Using FLEUR MaX-R8.1, we computed the band gaps of 9 crystals with the rock-salt structure at the PBE level. The results are listed in the table. Prior to these calculations, the crystal structures were relaxed with r2SCAN. The mean atomic mass listed in the table is not a calculated quantity but follows directly from the chemical formula.

| crystal | band gap (eV) | mean atomic mass (u) |
|---|---|---|
| LiCl | 6.451 | 21 |
| MgS | 2.799 | 28 |
| NaCl | 5.209 | 29 |
| KCl | 5.194 | 37 |
| RbCl | 4.958 | 60 |
| PdO | 0.000 | 61 |
| CsCl | 4.927 | 84 |
| BaS | 2.248 | 85 |
| AgBr | 0.677 | 94 |

- Values of the band gap span the interval between 0.000 eV, found for PdO, and 6.451 eV, found for LiCl.
- A larger band gap is, for most of the crystals, accompanied by a lower mean atomic mass.
- This trend is not without exceptions. KCl has a larger band gap than MgS (5.194 eV against 2.799 eV), yet its mean atomic mass is higher (37 u against 28 u).
- The 5 crystals that contain chlorine have a mean band gap of 5.348 eV, compared with 1.431 eV for the remaining crystals.

Band gaps from PBE are generally smaller than measured gaps, and the values here should be read accordingly.